Fermi velocity and density of states near the Fermi level of crystals of three elements

I ran TPSS calculations in VASP 6.6.1 for 7 crystals of three elements, and the table collects their Fermi velocity and density of states near the Fermi level. Before these calculations, the structures had been relaxed with rev-vdW-DF2. The mean atomic mass column comes from the chemical formula alone.

```
crystal         mean Fermi velocity (×10⁵ m/s)  mean atomic mass (u)  DOS within 0.2 eV of the Fermi level (states/eV per atom)
CdSnSe2 (P4mm)                             4.4                 97.27                                                      0.182
BSbN2 (P-6m2)                              4.7                 40.15                                                      0.455
CdSnTe2 (P4mm)                             4.7                121.58                                                      0.363
In2PN (P-3m1)                              6.9                 68.66                                                      0.386
Ga2PN (P-3m1)                              8.9                 46.11                                                      0.332
Al2PN (P-3m1)                              9.8                 24.74                                                      0.298
B2PN (P-3m1)                               9.9                 16.65                                                      0.281
```

The highest Fermi velocity in the table belongs to B2PN (9.9 ×10⁵ m/s), the lowest to CdSnSe2 (4.4 ×10⁵ m/s). As a rule, the higher the mean atomic mass, the lower the Fermi velocity, although the trend is not strict. One case against the trend: for In2PN the mean atomic mass is 68.66 u and the Fermi velocity is 6.9 ×10⁵ m/s, for BSbN2 the mean atomic mass is 40.15 u and the Fermi velocity is 4.7 ×10⁵ m/s. The higher mean atomic mass here comes with the higher Fermi velocity. In the series B2PN 9.9 ×10⁵ m/s, Al2PN 9.8 ×10⁵ m/s, Ga2PN 8.9 ×10⁵ m/s, In2PN 6.9 ×10⁵ m/s, only one element changes, moving down its group, and the Fermi velocity goes down every time. Averaged over the 4 crystals that contain phosphorus, the Fermi velocity is 8.9 ×10⁵ m/s, against 4.6 ×10⁵ m/s for the rest.